The table below gives the defect formation energy, maximum atomic spin moment and density of states near the Fermi level of 6 point defects in crystals that contain germanium, as calculated with PBE in the unnamed plane-wave code.

| crystal | crystal structure | defect | defect formation energy (eV) | max. spin moment of an atom (μB) | DOS within 0.4 eV of the Fermi level (states/eV per atom) |
|---|---|---|---|---|---|
| ScFeGe | P-62m | Fe vacancy, cell of 26 atoms | 0.921 | 2.010 | 0.9 |
| Cr3Fe3Ge2 | P-6m2 | Ge vacancy (site 1 of 2), cell of 23 atoms | 2.884 | 2.004 | 1.1 |
| FeGe | P6/mmm | Ge interstitial, cell of 37 atoms | 1.119 | 1.636 | 0.8 |
| Ti4Co7Ge6 | Im-3m | Co-on-Ge antisite, cell of 34 atoms | 1.328 | 1.534 | 0.7 |
| TiCoGe | P-62m | B interstitial, cell of 28 atoms | 1.547 | 0.546 | 0.8 |
| CoPtSiGe | Pm | Co interstitial, cell of 33 atoms | 1.048 | 0.189 | 0.4 |

At the upper end of the range in maximum atomic spin moment stands the Fe vacancy in ScFeGe, with 2.010 μB. At the lower end stands the Co interstitial in CoPtSiGe, with 0.189 μB. A tendency is apparent: the maximum atomic spin moment is mostly larger in those crystals where the density of states near the Fermi level is higher. Compare the Ge vacancy in Cr3Fe3Ge2 and the Fe vacancy in ScFeGe: the density of states near the Fermi level is higher for the Ge vacancy in Cr3Fe3Ge2 (1.1 states/eV per atom against 0.9 states/eV per atom), whereas the maximum atomic spin moment of the Ge vacancy in Cr3Fe3Ge2 is smaller (2.004 μB against 2.010 μB). This does not follow the tendency. Of the crystals listed, 3 contain iron. Their mean maximum atomic spin moment is 1.883 μB, compared with 0.756 μB for the others. All defects considered are neutral. Their energies are given for atoms exchanged with the pure elements.